# Volume per atom, effective electron mass, minimum direct gap and effective hole mass for a set of crystals that contain calcium

The volume per atom, effective electron mass, minimum direct gap and effective hole mass listed here for 17 crystals that contain calcium are calculated values (r2SCAN, VASP).

| crystal | structure | volume per atom (Å³) | electron mass (mₑ) | minimum direct gap (eV) | hole mass (mₑ) |
|---|---|---|---|---|---|
| SrCa2AsN | P4/mmm | 23.16 | 0.203 | 0.65 | 0.23 |
| CaSiAs2 | I-42d | 24.18 | 0.463 | 1.78 | 0.32 |
| CaMg2AsP | P3m1 | 22.40 | 0.402 | 2.69 | 0.35 |
| SrCa2Te3 | P-3m1 | 34.28 | 0.361 | 2.95 | 0.36 |
| CaMgS2 | P4/mmm | 20.60 | 0.347 | 2.98 | 0.49 |
| Ca4As2O | I4/mmm | 22.75 | 0.297 | 1.82 | 0.50 |
| CaZnHgS3 | P3m1 | 25.34 | 0.160 | 1.17 | 0.54 |
| Ca2TaBiO6 | C2/m | 13.99 | 0.496 | 2.86 | 0.57 |
| Ca3ZnO4 | R-3m | 12.73 | 0.488 | 3.93 | 0.96 |
| CaMgHN | I-4m2 | 13.35 | 0.450 | 2.26 | 1.02 |
| Ba2CaTi3O9 | P-3m1 | 12.36 | 0.623 | 2.43 | 1.18 |
| SrCa2Ti3O9 | Amm2 | 11.69 | 0.703 | 2.72 | 1.22 |
| CaZn2CdO4 | P3m1 | 14.38 | 0.284 | 1.21 | 1.67 |
| Ca4HfN4 | P-1 | 16.85 | 0.419 | 1.71 | 2.08 |
| CaMgSi2O6 | C2/c | 10.98 | 0.452 | 5.93 | 2.17 |
| Ca5ZnO6 | P-6m2 | 15.74 | 0.492 | 2.98 | 3.55 |
| CaSO4 | I4_1/a | 11.38 | 1.227 | 6.92 | 4.60 |

No crystal in the table exceeds SrCa2Te3 in volume per atom (34.28 Å³), and none falls below CaMgSi2O6 (10.98 Å³). On the whole, the volume per atom is smaller for crystals whose effective hole mass is larger. Not every pair fits. Although the effective hole mass of Ca4HfN4 is larger than that of Ca3ZnO4 (2.08 mₑ, 0.96 mₑ), its volume per atom, 16.85 Å³, is larger than the 12.73 Å³ of Ca3ZnO4.